Calculated values: mean nearest-neighbour distance and formation energy of crystals of space group P-3m1

Calculations with PET-OMat-S, performed in UPET 0.3.1, provide the mean nearest-neighbour distance and formation energy of the 12 crystals of space group P-3m1 shown below. The mean atomic mass is not a calculated result but follows directly from the chemical formula.

| crystal | mean nearest-neighbour distance (Å) | mean atomic mass (u) | formation energy (eV/atom) |
|---|---|---|---|
| CrNiTe2 | 2.721 | 91.47 | −0.1089 |
| Si2Ge | 2.387 | 42.93 | 0.0198 |
| SrCd2P2 | 2.757 | 74.88 | −0.6043 |
| ScGaN2 | 2.193 | 35.67 | −0.9815 |
| Al2GaH9 | 1.725 | 11.06 | 0.0785 |
| Zr2NbN3 | 2.266 | 52.90 | −1.5288 |
| Fe3Co4Ni2Si3 | 2.420 | 50.41 | −0.3265 |
| AlAgTe2 | 2.898 | 97.51 | −0.1995 |
| Co5AuSn6 | 2.563 | 100.32 | −0.0631 |
| Ta4V6SiGe | 2.599 | 94.18 | −0.2929 |
| Mg2ZnTe3 | 2.946 | 82.80 | −0.5813 |
| VAuTe2 | 2.831 | 125.78 | −0.1189 |

- Crystals with a higher mean atomic mass generally have a larger mean nearest-neighbour distance as well.
- Against this tendency, the mean nearest-neighbour distance of Co5AuSn6 is smaller than that of Mg2ZnTe3, 2.563 Å as opposed to 2.946 Å, even though Co5AuSn6 has the higher mean atomic mass of the two (100.32 u as opposed to 82.80 u).
- Similarly, Ta4V6SiGe has a higher mean atomic mass than SrCd2P2 (94.18 u and 74.88 u, respectively), whereas its mean nearest-neighbour distance is smaller, at 2.599 Å against 2.757 Å for SrCd2P2.
- Values of the mean nearest-neighbour distance extend from 2.946 Å in the case of Mg2ZnTe3 to 1.725 Å in the case of Al2GaH9.